The table holds calculated volumes per atom. It covers 11 crystals of space group I-4m2. The calculations used PBE in VASP. The mean atomic mass is taken directly from the formula.

| crystal | mean atomic mass (u) | volume per atom (Å³) |
|---|---|---|
| BaReBi2 | 185.4 | 30.83 |
| Ta2V2Ni2C | 84.7 | 12.90 |
| CsGaF4 | 46.4 | 21.51 |
| YTaGe2O8 | 45.3 | 12.20 |
| B3SbN2 | 30.4 | 9.97 |
| WGeO4 | 53.4 | 14.32 |
| TiCu2PbO4 | 55.8 | 13.24 |
| RbCd2AsTe | 102.6 | 38.57 |
| CaFeCoBi2 | 114.6 | 23.07 |
| VFeO4 | 28.5 | 11.14 |
| CeFeCoP2 | 63.4 | 15.02 |

The volume per atom and the mean atomic mass tend to rise together. A larger volume per atom usually comes with a higher mean atomic mass. Compare CsGaF4 and Ta2V2Ni2C. The volume per atom of CsGaF4 is larger: 21.51 Å³ against 12.90 Å³. But its mean atomic mass is lower: 46.4 u against 84.7 u. Of all entries, RbCd2AsTe has the largest volume per atom: 38.57 Å³. At the other end is B3SbN2, with 9.97 Å³. Of the crystals listed, 4 contain oxygen. Mean volume per atom: 12.72 Å³. Mean for the remainder: 21.70 Å³.